### Calculated values: formation energy, density and mean nearest-neighbour distance of crystals of space group R3m that contain nitrogen

We calculated the formation energy, density and mean nearest-neighbour distance of 16 crystals of space group R3m that contain nitrogen with PBE in Quantum ESPRESSO 7.5. The table collects the results. Mean atomic masses are taken from the formulas, not from the calculations.

| crystal | mean atomic mass (u) | formation energy (eV/atom) | density (g/cm³) | mean nearest-neighbour distance (Å) |
|---|---|---|---|---|
| Mn3CoN | 47.55 | 0.231 | 7.3 | 1.791 |
| InBN2 | 38.41 | 0.199 | 5.9 | 1.713 |
| AlInSbN | 69.39 | 0.018 | 5.2 | 2.173 |
| ZnGeN2 | 41.51 | 0.000 | 5.8 | 1.892 |
| CdSiN2 | 42.13 | -0.069 | 5.6 | 1.845 |
| AlInAsN | 57.68 | -0.354 | 5.3 | 2.158 |
| AlGaPN | 35.42 | -0.380 | 3.7 | 2.050 |
| InAlN2 | 42.45 | -0.521 | 5.3 | 1.967 |
| Y4GaN5 | 49.54 | -1.175 | 4.8 | 2.186 |
| Hf3V2CN4 | 70.54 | -1.247 | 10.8 | 2.183 |
| ScTiCN | 29.71 | -1.280 | 4.5 | 2.179 |
| Y2Sc2InN5 | 45.26 | -1.353 | 5.8 | 2.336 |
| ZrHf2Nb2N5 | 70.41 | -1.440 | 10.2 | 2.238 |
| ZrHf3CN3 | 85.09 | -1.557 | 11.7 | 2.271 |
| Hf3Ti2CN4 | 69.92 | -1.571 | 10.5 | 2.215 |
| HfTi3NbN5 | 48.50 | -1.578 | 7.8 | 2.157 |

A larger mean nearest-neighbour distance mostly goes with a lower formation energy. One exception is Y4GaN5, whose mean nearest-neighbour distance (2.186 Å) is larger than that of HfTi3NbN5 (2.157 Å) while its formation energy (-1.175 eV/atom) is higher than that of HfTi3NbN5 (-1.578 eV/atom). AlInAsN and ScTiCN have nearly the same mean nearest-neighbour distance (2.158 Å and 2.179 Å) but clearly different values of formation energy (-0.354 eV/atom and -1.280 eV/atom).